### Calculated density and lattice parameter a of crystals of space group R3m that contain phosphorus

Calculations with MACE-MPA-0+D3(BJ), run in MACE 0.3.16, provide the density and lattice parameter a of the 16 crystals of space group R3m that contain phosphorus below. The mean atomic mass listed here derives from the formula and needs no calculation.

```
crystal    mean atomic mass (u)  density (g/cm³)  a (Å)
Ga3BP4                       43            3.982   3.68
AlGaIn3P5                    60            4.196   4.05
Al3GaAsP3                    40            3.180   3.89
BaYbPBr                     105            5.646   4.45
Ga3InP4                      56            4.295   3.93
GeSnP2                       63            4.189   3.76
Al2Ga3P5                     42            3.436   3.85
SnPbAsP                     108            5.617   4.09
AlGa3P4                      45            3.695   3.86
Al5As3P2                     42            3.232   3.94
Ga4SbAsP2                    67            4.892   4.00
AlInP2                       51            3.689   4.02
Ga5As3P2                     64            4.844   3.95
In4P3N                       71            5.083   4.02
GaBP2                        36            3.868   3.46
GaIn3AsP3                    73            4.797   4.14
```

At 4.45 Å, the lattice parameter a of BaYbPBr is the largest in the table. The smallest lattice parameter a belongs to GaBP2, with 3.46 Å. The table shows a tendency for the lattice parameter a to be larger when the mean atomic mass is higher. Compared with Al5As3P2, GeSnP2 has a higher mean atomic mass (63 u against 42 u) and still a lattice parameter a that is smaller (3.76 Å against 3.94 Å). Ga3BP4 and Al3GaAsP3 also break the tendency. The mean atomic mass of Ga3BP4 is higher (43 u against 40 u), but its lattice parameter a is smaller, at 3.68 Å against 3.89 Å.